Band gaps of crystals of space group Pm-3m that contain oxygen

Take 9 crystals of space group Pm-3m that contain oxygen. Their band gaps were worked out with r2SCAN in VASP, and that is what the table shows. The crystal structures were relaxed beforehand with PBE, and these calculations start from those structures. The mean atomic mass column is different from the others, since it comes straight from the formula rather than from any calculation.

```
crystal,mean atomic mass (u),band gap (eV)
BaSr3O4,58.02,2.93
Ba3SrO4,70.45,2.52
CeHf3O8,66.97,2.33
Ca3ZnO4,31.20,1.57
MgCd3O4,53.19,0.36
ZnCd3O4,58.33,0.00
Cd3HgO4,75.23,0.00
ZnCu3O4,40.00,0.00
ZnSn3O4,60.69,0.00
```

The mean band gap is 0.12 eV for the 3 crystals that contain cadmium and 1.56 eV for all the rest. In this table the band gap and the mean atomic mass don't show any clear relation to each other.